**Table of density, lattice parameter b and lattice parameter a for crystals of space group P2 that contain oxygen**

The table lists 13 crystals of space group P2 that contain oxygen. For each, it gives the density, lattice parameter b and lattice parameter a. All values were calculated with PET-OMAD-S in UPET 0.3.1.

| crystal | density (g/cm³) | b (Å) | a (Å) |
|---|---|---|---|
| HfSiO4 | 4.0 | 6.1535 | 5.7124 |
| SiGeO4 | 3.5 | 4.9664 | 5.5487 |
| Zr2HfTiO8 | 5.6 | 5.5558 | 5.5475 |
| Na6WSiO8 | 4.2 | 6.6375 | 5.2889 |
| HfSi2SnO8 | 6.1 | 5.3547 | 5.2840 |
| AlSiGeO6 | 2.6 | 5.9205 | 5.2270 |
| LaYTa2O8 | 7.6 | 5.6835 | 5.2030 |
| HfNbSi2O8 | 5.9 | 5.3311 | 5.1638 |
| TaNbIn2O8 | 7.2 | 5.8000 | 4.8470 |
| HfSn3O8 | 7.7 | 5.7214 | 4.8056 |
| ZnCuW2O8 | 8.0 | 5.7339 | 4.6318 |
| TaNbAl2O8 | 6.3 | 5.4508 | 4.5352 |
| SiGe3O8 | 5.9 | 5.2702 | 4.2640 |

HfSiO4 has the largest lattice parameter a in the table, at 5.7124 Å. SiGe3O8 has the smallest, at 4.2640 Å. The lattice parameter a and the density tend to move in opposite directions. A larger lattice parameter a usually comes with a lower density.

Not every pair fits. LaYTa2O8 has the larger lattice parameter a, 5.2030 Å compared with 4.2640 Å for SiGe3O8. Its density, 7.6 g/cm³, is higher than the 5.9 g/cm³ of SiGe3O8. A similar lattice parameter a does not mean a similar density. HfSi2SnO8 has 5.2840 Å and AlSiGeO6 has 5.2270 Å. Yet their density values are 6.1 g/cm³ and 2.6 g/cm³.